Computed density and mean nearest-neighbour distance of crystals of space group Pmma

The following table collects the calculated density and mean nearest-neighbour distance of 7 crystals of space group Pmma. The calculations were carried out in the unnamed plane-wave code at the r2SCAN level.

| crystal | density (g/cm³) | mean nearest-neighbour distance (Å) |
|---|---|---|
| ZnCdGeO4 | 6.39 | 1.946 |
| BaSrTi2O6 | 5.61 | 2.127 |
| TaNbN2 | 11.80 | 2.206 |
| Ni2CuGe2 | 8.43 | 2.415 |
| AlCuPd2 | 9.25 | 2.572 |
| InAg | 9.07 | 2.933 |
| LaSc | 4.93 | 3.421 |

For the crystals in the table, the density does not follow the mean nearest-neighbour distance in any evident way.